Table of band gap, maximum zone-centre phonon frequency without LO shift and lattice parameter b for crystals of space group P2_1/m

The table below lists the calculated band gap, maximum zone-centre phonon frequency without LO shift and lattice parameter b of 12 crystals of space group P2_1/m, obtained with PBE+D3(BJ) in VASP 6.6.1. Mean atomic masses need no calculation of this kind, since they follow from the formula.

| crystal | band gap (eV) | max. phonon at Γ, no LO shift (cm⁻¹) | mean atomic mass (u) | b (Å) |
|---|---|---|---|---|
| RbHO | 3.238 | 3708 | 34.16 | 4.1715 |
| LiHO | 4.567 | 3706 | 7.98 | 3.0046 |
| NaHO | 3.419 | 3688 | 13.33 | 3.4489 |
| ZnSnO2 | 0.872 | 570 | 54.02 | 3.4338 |
| ZrS3 | 1.028 | 515 | 46.85 | 3.6094 |
| HfS3 | 1.018 | 506 | 68.67 | 3.5726 |
| GeSeS | 0.000 | 346 | 61.22 | 3.4943 |
| Ga2SeS | 0.936 | 334 | 62.62 | 3.7254 |
| CdSCl | 0.000 | 321 | 59.97 | 4.7232 |
| HfSeS | 0.537 | 311 | 96.51 | 3.6599 |
| MgHgI4 | 1.600 | 296 | 122.08 | 4.3552 |
| In2SeS | 0.666 | 284 | 85.17 | 4.0559 |

If the rows are compared pairwise, the one with the higher maximum zone-centre phonon frequency without LO shift usually has the lower mean atomic mass. Against the tendency, HfS3 combines a higher maximum zone-centre phonon frequency without LO shift than CdSCl (506 cm⁻¹ against 321 cm⁻¹) with a mean atomic mass that is higher (68.67 u against 59.97 u).